**Point defects in crystals that contain selenium and their calculated maximum gap near the Fermi level and substitution energy**

The table below lists the maximum gap near the Fermi level and substitution energy of 10 point defects in crystals that contain selenium, all calculated with r2SCAN in the unnamed plane-wave code.

```
crystal	crystal structure	defect	max. gap near the Fermi level (eV)	substitution energy (eV)
Na3SbSeS3	R3m	Ti-doped, cell of 32 atoms	2.07	-2.3
Ga2Ag2TeSe3	Fmm2	Pb-doped, cell of 32 atoms	0.24	1.0
CdSe	wurtzite	C-doped, cell of 36 atoms	0.36	6.5
Pb2SeS	P4/mmm	Al-doped, cell of 32 atoms	0.66	0.4
Cu2ZnSnSe4	I-4	Te-doped, cell of 32 atoms	0.24	2.5
GaTlTeSe	Ama2	P-doped, cell of 32 atoms	0.73	2.1
Zn3Ga2Se6	R3	S-doped, cell of 33 atoms	1.75	-0.3
LiAsSe2	C2/m	P-doped, cell of 32 atoms	0.48	0.2
Pb5Te3Se2	R-3m	Na-doped, cell of 30 atoms	1.07	-0.5
Rb5CuSe3	P-62m	Te-doped, cell of 27 atoms	0.65	0.2
```

The highest substitution energy in the table belongs to C-doped CdSe (6.5 eV), the lowest to Ti-doped Na3SbSeS3 (-2.3 eV). If the crystals are compared in pairs, the one with the larger maximum gap near the Fermi level mostly has the lower substitution energy. P-doped GaTlTeSe and P-doped LiAsSe2 go against this trend. P-doped GaTlTeSe has the larger maximum gap near the Fermi level of the two (0.73 eV against 0.48 eV), yet its substitution energy, 2.1 eV, is higher than that of P-doped LiAsSe2, 0.2 eV.

All defects are taken to be neutral. Their energies are given for atoms exchanged with the pure elements.